Calculated formation energy and mean nearest-neighbour distance of crystals of two elements

The formation energy and mean nearest-neighbour distance given here for 13 crystals of two elements come from rev-vdW-DF2 calculations in VASP.

\begin{tabular}{lrrr}
\hline
crystal & structure & formation energy (eV/atom) & mean nearest-neighbour distance (Å) \\
\hline
BN & rock salt & 0.373 & 1.75 \\
GeF2 & P2\_12\_12\_1 & -2.182 & 1.91 \\
Sb2O3 & Cmcm & -1.206 & 2.08 \\
W3N & P6\_322 & -0.119 & 2.10 \\
CrS2 & I-42d & -0.448 & 2.17 \\
TaS2 & R3m & -1.198 & 2.48 \\
Mn3Te4 & R-3m & -0.066 & 2.55 \\
Al3Mo & I4/mmm & -0.253 & 2.68 \\
Ba2N & R-3m & -0.592 & 2.73 \\
FeI2 & P-3m1 & -0.363 & 2.80 \\
Sn6S & P-31c & -0.078 & 2.87 \\
SnSe & zinc blende & -0.157 & 2.91 \\
SnTe2 & CdI2 type & -0.137 & 3.07 \\
\hline
\end{tabular}

The formation energy is highest for BN and lowest for GeF2, at 0.373 eV/atom and −2.182 eV/atom. The mean nearest-neighbour distance shows no clear dependence on the formation energy in these data.